Band gaps of crystals that contain hafnium

The workflow computed band gaps for 8 crystals that contain hafnium. It used PW91 as the method and GPAW as the program. The results are collected in the following table. Before these calculations, the structures had been relaxed with LDA. The mean atomic mass is fixed by the composition. The calculations play no part in it.

| crystal | mean atomic mass (u) | band gap (eV) |
|---|---|---|
| HfTiC2 (P6_3mc) | 62.59 | 0.54 |
| ZrHf3O8 (Pmm2) | 62.89 | 4.67 |
| HfO2 (P4_2/nmc) | 70.16 | 4.67 |
| HfO2 (P2_1/c) | 70.16 | 4.10 |
| HfO2 (Pca2_1) | 70.16 | 4.49 |
| Hf2GeSnC2 (P3m1) | 95.39 | 0.00 |
| HfMn2 (P6_3/mmc) | 96.12 | 0.00 |
| Hf2Al3Au (R-3m) | 105.82 | 0.00 |

Averaged over the 4 crystals that contain oxygen, the band gap is 4.48 eV. Averaged over the others, it is 0.14 eV. Crystals with a larger band gap mostly have a lower mean atomic mass. The tendency does not hold for every pair. For HfO2 (P4_2/nmc), the band gap is larger than for HfTiC2 (4.67 eV and 0.54 eV), but the mean atomic mass is higher (70.16 u and 62.59 u). The band gaps here were calculated with PW91. Such band gaps are usually smaller than measured ones.